This table covers band gaps for 15 crystals that contain germanium. The numbers come from calculations. They were run in VASP 6.6.1 with r2SCAN+D3(BJ). A separate method was used for the structures. They were relaxed with PBE first. The mean atomic mass comes straight from the chemical formula. It is not part of the calculations.

| crystal | mean atomic mass (u) | band gap (eV) |
|---|---|---|
| Ge3Sb4 (P6_3/m) | 100.7 | 0.000 |
| GeBi4 (I4/mmm) | 181.7 | 0.000 |
| Mg10GeBi (C2) | 43.7 | 0.000 |
| CaBe2Ge2 (P4/nmm) | 40.7 | 0.000 |
| SiGe5P8 (Pm) | 45.6 | 0.000 |
| Mg3In3SiGe (Pm) | 64.8 | 0.000 |
| ZnGeAs2 (I-42d) | 72.0 | 0.330 |
| KNaGeAs2 (Ima2) | 56.9 | 0.937 |
| SiGeSn2O8 (P2/m) | 38.8 | 1.849 |
| GeSe2 (I-42d) | 76.9 | 1.904 |
| ZnCdGe2O6 (R3) | 41.9 | 2.299 |
| Ge3N4 (Fd-3m) | 39.1 | 2.334 |
| SiGe5N8 (Pm) | 35.9 | 2.817 |
| Si2GeSn3O12 (P1) | 37.6 | 3.035 |
| Si2GeO6 (C2) | 25.0 | 5.070 |

Compare the band gap with the mean atomic mass. Crystals with a larger band gap mostly have a lower mean atomic mass. This is a tendency, not a rule. Not every pair fits. GeSe2 has the larger band gap, 1.904 eV compared with 0.000 eV for CaBe2Ge2. Its mean atomic mass, 76.9 u, is higher than the 40.7 u of CaBe2Ge2. The mean band gap is 3.063 eV for the 4 crystals that contain oxygen. It is 0.757 eV for the remaining ones.